**Computed density of states near the Fermi level and maximum atomic spin moment of films that contain cobalt**

This data set lists the density of states near the Fermi level and maximum atomic spin moment of 9 films that contain cobalt, all calculated with r2SCAN in VASP. Structural relaxation was done beforehand with PBE, and the values here were calculated on those structures.

```
crystal           crystal structure                     film  DOS within 0.2 eV of the Fermi level (states/eV per atom)  max. spin moment of an atom (μB)
MnCoPd2(110)                   Pmmm                    6.7 Å                                                       0.57                             4.217
CoNi3Pd2(010)                  Amm2                    5.6 Å                                                       1.14                             2.197
Co3Ni2PtIr2(100)                  –  10 Å, Pt at the surface                                                       0.93                             2.108
AlCo3Ni2Ir2(100)                  –  10 Å, Al at the surface                                                       0.92                             2.013
AlCoAg(11-20)                  P3m1                    4.2 Å                                                       0.60                             1.978
ZrTiCoSi2(100)                I-4m2                    5.7 Å                                                       0.47                             1.308
CaCo2As2(101)                I4/mmm                   11.2 Å                                                       0.61                             1.168
Co2PtRuSi4(100)                   –   9 Å, Pt at the surface                                                       0.35                             1.009
CoRuSi2(100)                   P2_1                    9.2 Å                                                       0.42                             0.678
```

Of all crystals in the table, CoNi3Pd2(010) has the highest density of states near the Fermi level (1.14 states/eV per atom) and Co2PtRuSi4(100) the lowest (0.35 states/eV per atom). Looking at the maximum atomic spin moment and the density of states near the Fermi level side by side, the two tend to rise together. Compare MnCoPd2(110) with AlCo3Ni2Ir2(100). Although MnCoPd2(110) has the larger maximum atomic spin moment (4.217 μB, against 2.013 μB for AlCo3Ni2Ir2(100)), its density of states near the Fermi level of 0.57 states/eV per atom is lower than the 0.92 states/eV per atom of AlCo3Ni2Ir2(100). Averaged over the 3 crystals that contain nickel, the density of states near the Fermi level is 1.00 states/eV per atom. For the remaining crystals the mean is 0.50 states/eV per atom. The maximum atomic spin moment hardly separates AlCo3Ni2Ir2(100) (2.013 μB) from AlCoAg(11-20) (1.978 μB), whereas the density of states near the Fermi level does: 0.92 states/eV per atom for AlCo3Ni2Ir2(100) and 0.60 states/eV per atom for AlCoAg(11-20).